# Table of minimum direct gap, ionisation energy and electron affinity for films that contain silicon

Below are minimum direct gap, ionisation energy and electron affinity of 10 films that contain silicon. All values were calculated with HSEsol in VASP. The input structures are PBE relaxed structures.

| crystal | crystal structure | film | minimum direct gap (eV) | ionisation energy (eV) | electron affinity (eV) |
|---|---|---|---|---|---|
| SiGe(11-20) | P-3m1 | 11.9 Å, H-capped | 1.67 | 4.87 | 3.4 |
| Si5Ge(11-20) | P3m1 | 7.8 Å, H-capped | 1.80 | 5.14 | 3.3 |
| SiGeSn(010) | Cm | 4.2 Å, H-capped | 2.66 | 5.46 | 2.9 |
| SiGeO4(010) | Cmmm | 12.4 Å | 3.79 | 9.07 | 5.3 |
| Si2Ge(11-20) | P3m1 | 3.9 Å, H-capped | 2.82 | 5.55 | 2.7 |
| Si3N4(0001) | P6_3/m | 4.4 Å | 2.55 | 6.68 | 4.3 |
| SiC(10-10) | wurtzite | 13.4 Å, H-capped | 3.87 | 5.58 | 2.1 |
| SiO2(001) | – | 9 Å, O at the surface | 5.23 | 9.42 | 4.2 |
| Si2Ge3Sn(100) | I-4m2 | 8.2 Å, H-capped | 1.48 | 4.83 | 3.4 |
| TiPtSi(110) | half-Heusler | 8.3 Å | 0.54 | 4.52 | 4.0 |

On the whole, minimum direct gap follows ionisation energy: the higher the ionisation energy, the larger the minimum direct gap, with exceptions. Si3N4(0001) and Si2Ge(11-20) go against this: Si3N4(0001) has the higher ionisation energy (6.68 eV against 5.55 eV) but the smaller minimum direct gap (2.55 eV against 2.82 eV). Of all entries, SiO2(001) has the largest minimum direct gap, 5.23 eV, and TiPtSi(110) the smallest minimum direct gap, 0.54 eV.